**Calculated mean nearest-neighbour distance and formation energy of crystals of space group P2**

The following values of mean nearest-neighbour distance and formation energy were calculated for 7 crystals of space group P2 with PBEsol, using GPAW 26.7.0. The column of mean atomic mass follows from composition alone.

```
crystal	mean atomic mass (u)	mean nearest-neighbour distance (Å)	formation energy (eV/atom)
AlCuMo2Se8	76.18	2.4407	-0.309
Sr2Al5Ga3	51.93	2.7443	-0.311
HfSiO4	45.10	1.7229	-2.977
AlCuMo2S8	44.91	2.3169	-0.486
SnSiO4	35.13	1.7255	-2.073
AlCuMo2O8	34.20	1.8546	-1.995
SiGeO4	27.45	1.6733	-2.186
```

Of the crystals listed, AlCuMo2Se8 has the highest formation energy (-0.309 eV/atom) and HfSiO4 the lowest formation energy (-2.977 eV/atom). In most cases, a larger mean nearest-neighbour distance goes with a higher formation energy. The tendency does not hold for Sr2Al5Ga3 and AlCuMo2Se8. Although Sr2Al5Ga3 has the larger mean nearest-neighbour distance, 2.7443 Å compared with 2.4407 Å, its formation energy of -0.311 eV/atom is lower than the -0.309 eV/atom of AlCuMo2Se8.